### Computed Poisson's ratio, elastic constant C13 and volume per atom across crystals that contain silicon

The table below lists the calculated Poisson's ratio, elastic constant C13 and volume per atom of 11 crystals that contain silicon. All values were obtained with PET-OMat-S in UPET 0.3.1.

| crystal | Poisson's ratio | C13 (GPa) | volume per atom (Å³) |
|---|---|---|---|
| RuWSi (P-62m) | 0.307 | 182 | 14.151 |
| NiPd3PtSi5 (P4mm) | 0.469 | 160 | 13.773 |
| CoPt3Si8 (R-3m) | 0.424 | 128 | 15.438 |
| Co3NiSi3Ge (R3) | 0.296 | 126 | 11.367 |
| TiTaSi2 (R-3m) | 0.372 | 118 | 16.769 |
| TaGaSi (P3_212) | 0.253 | 92 | 15.736 |
| TiCoPt3Si10 (R3m) | 0.364 | 89 | 15.707 |
| ZrHfSiC (P4/mmm) | 0.304 | 66 | 16.131 |
| Si5C (P3m1) | 0.244 | 57 | 16.845 |
| Si7Sn3 (R3m) | 0.234 | 30 | 24.706 |
| NaScNi4Si2 (P-6m2) | 0.241 | 19 | 15.317 |

When the crystals are compared pairwise, the one with the higher elastic constant C13 mostly has the higher Poisson's ratio too. Not every pair follows the rule. For Co3NiSi3Ge the elastic constant C13 is 126 GPa and for TiCoPt3Si10 it is 89 GPa, yet the Poisson's ratio of Co3NiSi3Ge (0.296) is lower than that of TiCoPt3Si10 (0.364).